Calculated values of the work function and density of states near the Fermi level for 6 films that contain hafnium are collected in the table. The calculations used optB88-vdW in VASP 6.6.1. Before these calculations, the structures had been relaxed with another method, PBEsol.

```
crystal         crystal structure                     film  work function (eV)  DOS within 0.2 eV of the Fermi level (states/eV per atom)
HfCo(110)                       –   9 Å, Hf at the surface                4.17                                                      0.701
HfTiSi2(100)               Pmn2_1                    3.7 Å                4.35                                                      0.751
HfTaC2(110)                P4/mmm                    9.0 Å                3.74                                                      0.214
HfTiSi3Ge(100)                 C2                    8.6 Å                4.29                                                      0.474
Hf2Ta3C5(001)                   –  11 Å, Hf at the surface                3.36                                                      0.314
HfNiSi2(100)               Pmn2_1                    7.7 Å                4.34                                                      0.377
```

On the whole, the work function is larger where the density of states near the Fermi level is higher. HfCo(110) goes against this tendency. Its density of states near the Fermi level is higher than that of HfNiSi2(100) (0.701 states/eV per atom against 0.377 states/eV per atom), yet its work function, 4.17 eV, is smaller than the 4.34 eV of HfNiSi2(100). HfTiSi2(100) has the highest density of states near the Fermi level in the table, 0.751 states/eV per atom, and HfTaC2(110) the lowest, 0.214 states/eV per atom.